# Tantalum-doped crystals compared by substitution energy, density of states near the Fermi level, change in volume per atom and distance to the site's neighbours

Each row is one of 11 tantalum-doped crystals, with its calculated substitution energy, density of states near the Fermi level, change in volume per atom and distance to the site's neighbours. The method was r2SCAN, and the program was VASP 6.6.1.

| crystal | crystal structure | defect | substitution energy (eV) | DOS within 0.4 eV of the Fermi level (states/eV per atom) | change in volume (%) | mean distance to neighbours (Å) |
|---|---|---|---|---|---|---|
| Sc | fcc | Ta-doped, cell of 27 atoms | 0.42 | 1.6 | −1.8 | 3.16 |
| SrPt2 | cubic Laves | Ta-doped, cell of 24 atoms | 3.54 | 0.6 | −0.9 | 3.26 |
| ScAg | CsCl type | Ta-doped, cell of 32 atoms | 2.44 | 0.9 | −0.8 | 2.89 |
| ZrHf3N4 | P4/mmm | Ta-doped, cell of 32 atoms | 1.89 | 0.3 | −0.8 | 2.24 |
| HfAl2 | P6_3/mmc | Ta-doped, cell of 36 atoms | 0.71 | 0.3 | −0.8 | 3.08 |
| NbWC | P4/nmm | Ta-doped, cell of 24 atoms | −0.03 | 0.5 | −0.1 | 2.23 |
| ZrNbC2 | R-3m | Ta-doped, cell of 28 atoms | −0.17 | 0.3 | −0.1 | 2.25 |
| W7Mo | C2/m | Ta-doped, cell of 24 atoms | −0.54 | 0.4 | 0.4 | 2.77 |
| WMo7N8 | Pmm2 | Ta-doped, cell of 32 atoms | −1.28 | 0.4 | 0.5 | 2.23 |
| TiSi | Cmmm | Ta-doped, cell of 32 atoms | 0.62 | 0.5 | 0.6 | 2.77 |
| ReW2O9 | Cmmm | Ta-doped, cell of 24 atoms | −2.05 | 0.1 | 1.1 | 1.96 |

The largest change in volume per atom belongs to Ta-doped ReW2O9 (1.1 %), and the smallest change in volume per atom to Ta-doped Sc (−1.8 %). Where the change in volume per atom is larger, the distance to the site's neighbours is mostly smaller. One exception is Ta-doped TiSi. Its change in volume per atom is larger than that of Ta-doped NbWC, 0.6 % against −0.1 %. Yet its distance to the site's neighbours is larger, 2.77 Å against 2.23 Å. The 4 crystals that contain tungsten have a mean change in volume per atom of 0.5 %. The others average −0.7 %.

The defects are neutral. Their energies are for atoms exchanged with the pure elements.